The table lists the maximum zone-centre phonon frequency without LO shift, elastic constant C44 and elastic constant C33 of 10 crystals that contain indium. All values were calculated with MACE-MPA-0 in MACE 0.3.16.

| crystal | max. phonon at Γ, no LO shift (cm⁻¹) | C44 (GPa) | C33 (GPa) |
|---|---|---|---|
| InAgSe2 (P3m1) | 203.4 | 6.5 | 66.5 |
| La4InTe3 (I4/mmm) | 124.2 | 10.9 | 125.7 |
| InAgO2 (R-3m) | 521.6 | 16.7 | 268.0 |
| InAu2Sn2Pb (R3m) | 113.0 | 17.1 | 64.9 |
| La2GaInO6 (R-3) | 629.3 | 21.7 | 234.7 |
| Al3In3As4N2 (P3m1) | 618.0 | 24.2 | 136.6 |
| Zr2InBiTe2 (P-4m2) | 183.7 | 41.0 | 161.4 |
| In3Rh2 (P-3m1) | 175.0 | 42.1 | 187.0 |
| Al5InPN5 (P3m1) | 790.4 | 46.5 | 262.2 |
| Ti4In2CO (P-3m1) | 520.3 | 64.6 | 254.0 |

At the top of the range in maximum zone-centre phonon frequency without LO shift stands Al5InPN5, with 790.4 cm⁻¹. At the bottom stands InAu2Sn2Pb, with 113.0 cm⁻¹. On the whole, the maximum zone-centre phonon frequency without LO shift is higher in crystals whose elastic constant C33 is higher. The trend is not without exceptions. InAgO2 is an exception. Its elastic constant C33 is higher than that of La2GaInO6 (268.0 GPa against 234.7 GPa). Yet its maximum zone-centre phonon frequency without LO shift, 521.6 cm⁻¹, is lower than that of La2GaInO6, 629.3 cm⁻¹. The same kind of deviation is also seen when In3Rh2 is compared with InAgSe2. A higher elastic constant C33 is computed for In3Rh2 (187.0 GPa against 66.5 GPa). Even so, a lower maximum zone-centre phonon frequency without LO shift is computed for In3Rh2 (175.0 cm⁻¹) than for InAgSe2 (203.4 cm⁻¹). If only the 3 crystals that contain oxygen are taken, the mean maximum zone-centre phonon frequency without LO shift is 557.1 cm⁻¹. For the others, the mean is 315.4 cm⁻¹.